Calculated volume per atom, density and formation energy of crystals of three elements

For 8 crystals of three elements, SevenNet 0.13.0 calculations at the SevenNet-l3i5+D3(BJ) level give the volume per atom, density and formation energy shown below. The mean atomic mass is derived from the formula alone.

```
crystal  structure  mean atomic mass (u)  volume per atom (Å³)  density (g/cm³)  formation energy (eV/atom)
ScInN2        C2/m                  46.9                  12.0              6.5                      -0.955
ScIn3O6        R-3                  48.5                  12.7              6.3                      -2.126
ScBiO3         R3m                  60.4                  14.7              6.8                      -2.354
MgSnO2      P2_1/m                  43.8                  16.1              4.5                      -1.848
WMoS4         C2/m                  68.0                  17.4              6.5                      -0.994
TiSnS4        P3m1                  49.1                  20.5              4.0                      -0.941
MgCdCl4       C2/m                  46.4                  23.5              3.3                      -1.591
ScVCl8          P2                  37.9                  24.4              2.6                      -1.491
```

The volume per atom is largest for ScVCl8, at 24.4 Å³, and smallest for ScInN2, at 12.0 Å³. The volume per atom is mostly smaller where the density is higher. ScBiO3 and ScInN2 break the pattern. The density of ScBiO3 is higher (6.8 g/cm³ against 6.5 g/cm³), but its volume per atom is larger (14.7 Å³ against 12.0 Å³). Density is mean atomic mass over volume per atom. For ScBiO3 the larger volume per atom is outweighed by heavier atoms (60.4 u against 46.9 u for ScInN2), so ScBiO3 is the denser of the two.